Below you will find 6 crystals of space group C222 that contain antimony, together with their density, formation energy and lattice parameter a. These numbers were calculated using UPET 0.3.1 and PET-MAD-S 1.6. Unlike the other columns, the mean atomic mass is simply worked out from the formula of each crystal.

| crystal | density (g/cm³) | formation energy (eV/atom) | mean atomic mass (u) | a (Å) |
|---|---|---|---|---|
| Sc2GeSnSb2S8 | 4.097 | -0.86 | 55.8 | 7.6649 |
| Ge2BiSb3S8 | 4.889 | -0.18 | 69.7 | 7.7878 |
| In3SbP2 | 5.125 | -0.28 | 88.0 | 6.1000 |
| AlGa5Sb6 | 5.274 | -0.24 | 92.2 | 6.1489 |
| Ge2BiSb3Se8 | 5.989 | -0.15 | 96.5 | 8.1322 |
| Ge2BiSb3Te8 | 6.377 | 0.00 | 124.3 | 8.6673 |

As a rule, crystals with a larger lattice parameter a also have a higher formation energy, though there are exceptions. Not every pair follows this. The formation energy of Sc2GeSnSb2S8 (-0.86 eV/atom) is lower than that of In3SbP2 (-0.28 eV/atom), even though Sc2GeSnSb2S8 has a larger lattice parameter a, 7.6649 Å against 6.1000 Å. If we pick out the 3 crystals that contain bismuth, their average lattice parameter a is 8.1958 Å. For the others, it is 6.6379 Å.

Calculations of this kind do not tell us whether all of these crystals can actually be made, and some exist only on paper.